Values of change in volume per atom and distance to the site's neighbours for 11 point defects in crystals that contain tellurium follow. They were calculated with r2SCAN+rVV10 in the unnamed plane-wave code.

```
crystal	crystal structure	defect	change in volume (%)	mean distance to neighbours (Å)
CdHg3Te4	P-43m	25% As	-6.5	2.579
Li3TlTe3	Pm-3m	Mg-doped, cell of 56 atoms	-0.8	2.922
W4Te3Se5	Pm	V-doped, cell of 24 atoms	-0.7	2.550
WMo3Te7S	Cm	Sb-doped, cell of 48 atoms	-0.4	2.757
WMoTe4	P-6m2	Bi-doped, cell of 24 atoms	0.2	2.861
ZrPtTeS3	P3m1	16.7% As	0.4	2.471
ZnCu2SiTe4	I-42m	V-doped, cell of 32 atoms	0.5	2.609
InGe2SbTe5	P3m1	I-doped, cell of 36 atoms	1.0	3.284
Hf2Te3Se	P3m1	Sb-doped, cell of 24 atoms	1.0	2.816
ZnCd2Te3	Imm2	Sb-doped, cell of 30 atoms	1.7	3.021
CrIn2TeO8	Cmmm	Br-doped, cell of 24 atoms	5.3	2.315
```

The distance to the site's neighbours is largest for I-doped InGe2SbTe5 (3.284 Å) and smallest for Br-doped CrIn2TeO8 (2.315 Å). These entries show no clear dependence of the distance to the site's neighbours on the change in volume per atom.